We calculated the density of states near the Fermi level, mean nearest-neighbour distance and formation energy of 17 crystals of space group P4/mmm with r2SCAN. The calculations were run in the unnamed code, and the results are collected in the table below.

```
crystal     DOS within 0.2 eV of the Fermi level (states/eV per atom)  mean nearest-neighbour distance (Å)  formation energy (eV/atom)
TiTa2VC4                                                        0.389                                 2.18                      -0.789
V5Mo3                                                           1.044                                 2.62                      -0.106
Al3Ag                                                           0.284                                 2.84                      -0.001
TaAl                                                            0.371                                 2.82                      -0.276
Al3NiAg2                                                        0.199                                 2.63                      -0.220
Ti3NbN4                                                         0.410                                 2.11                      -1.734
SrLiO2                                                          0.849                                 2.12                      -2.016
Hg3SnTe2S2                                                      0.352                                 2.88                      -0.109
SrZn2Ag                                                         0.509                                 2.84                      -0.055
Sr2ZrNbO6                                                       0.228                                 2.20                      -3.297
SrHfTi2O6                                                       0.458                                 2.06                      -2.965
Sc2GaAg                                                         0.765                                 2.93                      -0.498
KLaTi2Se6                                                       0.246                                 2.69                      -1.433
GaInAg2                                                         0.313                                 2.96                       0.053
InPt5Si                                                         0.389                                 2.55                      -0.602
TiNi                                                            1.295                                 2.61                      -0.312
Pt5Rh                                                           1.711                                 2.74                      -0.010
```

No clear connection between the mean nearest-neighbour distance and the density of states near the Fermi level can be seen in these data. The mean nearest-neighbour distance hardly differs between Al3NiAg2 and TiNi, at 2.63 Å and 2.61 Å. Their densities of states near the Fermi level, 0.199 states/eV per atom and 1.295 states/eV per atom, differ clearly.

It should be kept in mind that not every crystal listed here is known to be makeable. Some have so far been studied only in calculations.